## Computed formation energy, density, band gap and volume per atom of crystals of space group P3m1

For 9 crystals of space group P3m1, the formation energy, density, band gap and volume per atom given below were computed with VASP 6.6.1 at the PBE+D4 level.

| crystal | formation energy (eV/atom) | density (g/cm³) | band gap (eV) | volume per atom (Å³) |
|---|---|---|---|---|
| Mg2BrCl3 | -1.965 | 2.77 | 4.590 | 23.45 |
| AlBiS3 | -0.733 | 4.67 | 1.526 | 23.60 |
| BiTeI | -0.513 | 6.93 | 1.135 | 37.04 |
| Ga3InSe2S2 | -0.583 | 4.73 | 0.939 | 23.94 |
| Ga3InSe4 | -0.507 | 5.23 | 0.603 | 25.40 |
| CdHgS2 | -0.440 | 6.12 | 0.246 | 25.59 |
| Ga3InTe4 | -0.268 | 5.62 | 0.000 | 30.84 |
| ZnHgTeS | -0.339 | 6.54 | 0.000 | 27.02 |
| Bi5SbTe5Se | -0.205 | 8.05 | 0.000 | 32.40 |

The volume per atom ranges from 23.45 Å³ for Mg2BrCl3 to 37.04 Å³ for BiTeI. The density generally follows the volume per atom, being higher in crystals whose volume per atom is larger. One departure from the trend concerns BiTeI and Bi5SbTe5Se: the volume per atom of BiTeI is larger (37.04 Å³ versus 32.40 Å³), yet its density (6.93 g/cm³) is lower than that of Bi5SbTe5Se (8.05 g/cm³). The density equals the mean atomic mass divided by the volume per atom. With the mass in u and the volume in Å³, multiplication by 1.6605 gives the density in g/cm³. For the 4 entries that contain tellurium, the mean volume per atom amounts to 31.82 Å³, as against 24.40 Å³ for the rest.